**Computed maximum gap near the Fermi level and change in volume per atom for point defects in crystals that contain cadmium**

This table lists 10 point defects in crystals that contain cadmium. For each one it gives the maximum gap near the Fermi level and change in volume per atom. All values were calculated with PBEsol in VASP.

| crystal | crystal structure | defect | max. gap near the Fermi level (eV) | change in volume (%) |
|---|---|---|---|---|
| MgTi2CdO6 | R3 | Ta-doped, cell of 40 atoms | 3.178 | 1.277 |
| ZnCdC2O6 | R-3 | 12.5% Ga | 2.901 | 2.941 |
| MgIn4CdO8 | F-43m | 12.5% H | 2.423 | 1.757 |
| Mg4ZnCdO6 | P-3m1 | Li-doped, cell of 48 atoms | 2.209 | -0.556 |
| Mg2ZnCdS4 | R3m | Br-doped, cell of 32 atoms | 1.640 | 2.372 |
| Cd6Se5S | Cm | 10% Cl | 0.520 | 1.494 |
| CdPb4SeS4 | Cm | 12.5% P | 0.470 | -0.954 |
| CdCu2SiSe4 | I-4 | Ag-doped, cell of 32 atoms | 0.421 | -0.723 |
| MgZn2CdO4 | Amm2 | Ag-doped, cell of 32 atoms | 0.389 | -0.839 |
| Cd2TeSe | P-4m2 | P-doped, −2.4% biaxial strain in the (001) plane, cell of 32 atoms | 0.379 | -1.384 |

The change in volume per atom runs from -1.384 % for P-doped Cd2TeSe up to 2.941 % for ZnCdC2O6 with 12.5% Ga. Put the maximum gap near the Fermi level next to the change in volume per atom. Mostly, when one goes up, so does the other. But look at Ta-doped MgTi2CdO6 and Br-doped Mg2ZnCdS4. Ta-doped MgTi2CdO6 has the larger maximum gap near the Fermi level, 3.178 eV against 1.640 eV. Yet its change in volume per atom is smaller: 1.277 % against 2.372 %. Split the table. The 4 crystals that contain selenium have a mean change in volume per atom of -0.392 %. The others have 1.159 %.